### Calculated substitution energy, distance to the site's neighbours and change in volume per atom for point defects in crystals that contain nitrogen

For 9 point defects in crystals that contain nitrogen I calculated the substitution energy, distance to the site's neighbours and change in volume per atom with MACE-MPA-0, using MACE. The results are in the table below.

| crystal | crystal structure | defect | substitution energy (eV) | mean distance to neighbours (Å) | change in volume (%) |
|---|---|---|---|---|---|
| Sc3Ga2InN6 | Cm | O-doped, cell of 24 atoms | -2.954 | 2.28 | 0.03 |
| SrN2 | I4/mmm | O-doped, cell of 24 atoms | -1.712 | 1.48 | 0.29 |
| Hf3TiN4 | Pm-3m | Nb-doped, cell of 32 atoms | 1.459 | 2.32 | 0.56 |
| ScAl2InN4 | Pm | C-doped, cell of 32 atoms | 2.874 | 2.06 | 0.70 |
| NbN | WC type | Y-doped, cell of 36 atoms | 0.775 | 2.33 | 1.59 |
| In4As2PN | Cm | O-doped, cell of 32 atoms | -2.952 | 2.57 | 2.08 |
| Zr7HfN8 | C2/m | Pb-doped, cell of 32 atoms | 6.320 | 2.45 | 2.29 |
| YScGaN3 | P3m1 | Ca-doped, cell of 24 atoms | 2.245 | 2.39 | 2.43 |
| Sc3GeN2 | P6_3/mmc | As-doped, cell of 36 atoms | 2.966 | 2.54 | 3.67 |

The largest distance to the site's neighbours in the table belongs to O-doped In4As2PN (2.57 Å), the smallest to O-doped SrN2 (1.48 Å). On the whole, change in volume per atom rises with distance to the site's neighbours in this table, with some exceptions.

One exception is O-doped In4As2PN: its distance to the site's neighbours is larger than that of Ca-doped YScGaN3 (2.57 Å against 2.39 Å), yet its change in volume per atom is smaller (2.08 % against 2.43 %). The distance to the site's neighbours hardly separates O-doped In4As2PN (2.57 Å) from As-doped Sc3GeN2 (2.54 Å). The change in volume per atom does: 2.08 % against 3.67 %. I treat the defects as neutral, with energies given for atoms exchanged with the pure elements.